### Band gap, ionisation energy and electron affinity of films that contain arsenic

Using SIESTA 5.4.2, I obtained the band gap, ionisation energy and electron affinity of 11 films that contain arsenic at the PW91 level. These calculated values are listed in the table. The crystal structures were relaxed beforehand with PBEsol.

<table>
<tr><th>crystal</th><th>crystal structure</th><th>film</th><th>band gap (eV)</th><th>ionisation energy (eV)</th><th>electron affinity (eV)</th></tr>
<tr><td>VZn2BAs4(100)</td><td>I-4</td><td>5.3 Å</td><td>0.29</td><td>4.8</td><td>4.465</td></tr>
<tr><td>Ga2AsN(11-20)</td><td>P3m1</td><td>5.4 Å</td><td>0.61</td><td>5.0</td><td>4.402</td></tr>
<tr><td>CdGeAs2(110)</td><td>I-42d</td><td>8.4 Å</td><td>0.62</td><td>4.9</td><td>4.311</td></tr>
<tr><td>LiAsSe2(010)</td><td>Cc</td><td>13.5 Å</td><td>0.67</td><td>5.2</td><td>4.489</td></tr>
<tr><td>K4ZnAsP(11-20)</td><td>R3m</td><td>11.3 Å</td><td>0.69</td><td>2.3</td><td>1.614</td></tr>
<tr><td>GaAs(110)</td><td>zinc blende</td><td>14.1 Å</td><td>0.87</td><td>4.8</td><td>3.971</td></tr>
<tr><td>GaIn2SbAs2(11-20)</td><td>P3m1</td><td>8.6 Å</td><td>0.90</td><td>4.7</td><td>3.807</td></tr>
<tr><td>AlGa2AsP2(11-20)</td><td>P3m1</td><td>7.8 Å</td><td>1.18</td><td>5.2</td><td>4.061</td></tr>
<tr><td>Al2GaIn2As5(010)</td><td>Cm</td><td>8.3 Å</td><td>1.21</td><td>5.1</td><td>3.887</td></tr>
<tr><td>Ga2In2As3P(010)</td><td>Cm</td><td>4.1 Å</td><td>1.74</td><td>5.2</td><td>3.498</td></tr>
<tr><td>Al2GaAs3(100)</td><td>Imm2</td><td>4.0 Å</td><td>1.86</td><td>5.4</td><td>3.539</td></tr>
</table>

As a rule, though not without exception, a crystal with a larger electron affinity has a smaller band gap here. This does not hold for Al2GaIn2As5(010) and K4ZnAsP(11-20). Although Al2GaIn2As5(010) has the larger electron affinity (3.887 eV against 1.614 eV), its band gap (1.21 eV) is larger than that of K4ZnAsP(11-20) (0.69 eV). The comparison of LiAsSe2(010) with Ga2AsN(11-20) runs against the tendency too: the electron affinity is larger for LiAsSe2(010) (4.489 eV) than for Ga2AsN(11-20) (4.402 eV), but the band gap of LiAsSe2(010) (0.67 eV) is larger than the 0.61 eV I calculate for Ga2AsN(11-20). I find the largest electron affinity for LiAsSe2(010) (4.489 eV) and the smallest electron affinity for K4ZnAsP(11-20) (1.614 eV). I find a mean electron affinity of 3.058 eV for the 3 crystals that contain phosphorus, and of 4.109 eV for the rest.